The table gives maximum zone-centre phonon frequency without LO shift, minimum direct gap and volume per atom of 10 crystals that contain sulfur. These are calculated values, obtained with r2SCAN in the unnamed code.

```
crystal            max. phonon at Γ, no LO shift (cm⁻¹)  minimum direct gap (eV)  volume per atom (Å³)
La2S3 (P-3m1)                                       265                      2.7                 26.92
PbS (rock salt)                                      41                      0.7                 26.65
CdS (wurtzite)                                      295                      1.6                 25.40
SiS2 (I-42d)                                        546                      3.7                 22.35
SiS2 (P3_221)                                       544                      3.0                 21.68
Cu2ZnSnS4 (I-42m)                                   349                      0.3                 19.81
Cu2S (Pn-3m)                                        434                      1.7                 19.69
ZnS (wurtzite)                                      339                      2.8                 19.59
ZnS (P6_3mc)                                        340                      2.7                 19.57
CaSO4 (Cmcm)                                       1152                      7.4                 12.70
```

CaSO4 has the largest minimum direct gap in the table, at 7.4 eV. Cu2ZnSnS4 has the smallest, at 0.3 eV. In most cases, a larger minimum direct gap goes with a higher maximum zone-centre phonon frequency without LO shift. Compare La2S3 and Cu2ZnSnS4. Minimum direct gap: 2.7 eV and 0.3 eV. Maximum zone-centre phonon frequency without LO shift: 265 cm⁻¹ and 349 cm⁻¹. So La2S3 has the larger minimum direct gap but the lower maximum zone-centre phonon frequency without LO shift.